# Calculated substitution energy and change in volume per atom of gallium-doped crystals

Below are calculated values for 9 gallium-doped crystals. The table gives the substitution energy and change in volume per atom, computed with PET-OMat-S in UPET.

| crystal | crystal structure | defect | substitution energy (eV) | change in volume (%) |
|---|---|---|---|---|
| SnC | P3m1 | Ga-doped, cell of 30 atoms | 0.104 | -1.20 |
| AuPd | R-3m | Ga-doped, cell of 32 atoms | -1.163 | -0.57 |
| SiSn3C4 | P-43m | Ga-doped, cell of 32 atoms | -0.154 | -1.27 |
| Ti3Ta3Al2C4 | P3m1 | Ga-doped, cell of 48 atoms | 0.051 | -0.07 |
| CdSO4 | Pmn2_1 | Ga-doped, cell of 24 atoms | 1.157 | -0.95 |
| Si2GeSnC2 | P3m1 | Ga-doped, cell of 24 atoms | 0.001 | -0.46 |
| CdS | I4/mmm | Ga-doped, +3% biaxial strain in the (001) plane, cell of 32 atoms | 0.291 | -0.60 |
| ZnO | zinc blende | Ga-doped, cell of 32 atoms | -0.188 | 0.78 |
| Al2Pt | antifluorite | Ga-doped, cell of 48 atoms | 2.244 | 0.09 |

In this table, the substitution energy and the change in volume per atom show no clear relation. Of all crystals in the table, Ga-doped Al2Pt has the highest substitution energy and Ga-doped AuPd the lowest. We consider neutral defects only. Their energies assume that atoms are exchanged with the pure elements.